Density of states near the Fermi level and Fermi velocity across a set of crystals of three elements

The table below lists the density of states near the Fermi level and Fermi velocity of 13 crystals of three elements, which I calculated with vdW-DF-cx in Quantum ESPRESSO 7.5. All structures had been relaxed with r2SCAN first, and the calculations here were done on those. The mean atomic mass was not a result of the calculations but followed from the formula.

| crystal | DOS within 0.2 eV of the Fermi level (states/eV per atom) | mean atomic mass (u) | mean Fermi velocity (×10⁵ m/s) |
|---|---|---|---|
| ScTiN2 (R-3m) | 0.3 | 30.21 | 5.761 |
| TiTaCu2 (P-6m2) | 1.0 | 88.98 | 2.664 |
| NbMoN2 (P-3m1) | 0.4 | 54.22 | 5.909 |
| VMoN2 (P-3m1) | 0.5 | 43.73 | 4.860 |
| ZrVN2 (R-3m) | 0.5 | 42.55 | 4.274 |
| ScHfN2 (R-3m) | 0.2 | 62.87 | 8.566 |
| ScVN2 (R-3m) | 0.5 | 30.98 | 3.394 |
| Sc2SeS (R-3m) | 0.5 | 50.24 | 3.991 |
| ScZrN2 (R-3m) | 0.2 | 41.05 | 7.946 |
| Sc2PSe (R-3m) | 0.4 | 49.96 | 5.424 |
| Sc2TeSe (R-3m) | 0.6 | 74.12 | 3.179 |
| HfTaCu2 (P-6m2) | 0.8 | 121.63 | 2.880 |
| VWN2 (Pmm2) | 0.5 | 65.70 | 3.968 |

Of all the crystals in the table, ScHfN2 came out with the highest Fermi velocity, 8.566 ×10⁵ m/s, while TiTaCu2 came out with the lowest Fermi velocity, 2.664 ×10⁵ m/s. There was a general tendency for a higher density of states near the Fermi level to go with a lower Fermi velocity. NbMoN2 and ScTiN2 did not fit this. The density of states near the Fermi level of NbMoN2 was higher (0.4 states/eV per atom against 0.3 states/eV per atom), but its Fermi velocity was higher, 5.909 ×10⁵ m/s against 5.761 ×10⁵ m/s. With only one element replaced by the next one down its group, the Fermi velocity went up each time (ScTiN2 5.761 ×10⁵ m/s, ScZrN2 7.946 ×10⁵ m/s, ScHfN2 8.566 ×10⁵ m/s). I split the table into the 8 crystals that contain nitrogen and the remainder. The mean Fermi velocity was 5.585 ×10⁵ m/s for the first group and 3.628 ×10⁵ m/s for the second.